The table below lists the surface energy and density of states near the Fermi level of 9 films that contain lanthanum. All values were calculated with PBE in VASP.

| crystal | crystal structure | film | surface energy (J/m²) | DOS within 0.2 eV of the Fermi level (states/eV per atom) |
|---|---|---|---|---|
| LaSi(100) | Cmcm | 9.2 Å | 1.2 | 0.89 |
| LaPt2SiGe(100) | P4/nmm | 6.5 Å | 1.2 | 0.64 |
| LaPd3(111) | Cu3Au type | 9.8 Å | 1.1 | 0.34 |
| LaTiSi2(010) | Pmc2_1 | 18.9 Å | 1.0 | 0.84 |
| LaRhGe3(100) | I4mm | 6.7 Å | 0.9 | 0.38 |
| La2Au2SnAs(11-20) | P-6m2 | 7.0 Å | 0.8 | 0.44 |
| LaMg(110) | CsCl type | 11.2 Å | 0.8 | 1.14 |
| LaGeSn(100) | I-4m2 | 8.7 Å | 0.7 | 0.41 |
| SrLaBi(100) | I4/mmm | 9.8 Å | 0.6 | 1.08 |

The highest density of states near the Fermi level in the table belongs to LaMg(110) (1.14 states/eV per atom), and the lowest belongs to LaPd3(111) (0.34 states/eV per atom). No consistent pattern links the density of states near the Fermi level to the surface energy here. Splitting the table by whether the crystals contain germanium gives 3 crystals with a mean density of states near the Fermi level of 0.48 states/eV per atom, and a mean of 0.79 states/eV per atom for the rest.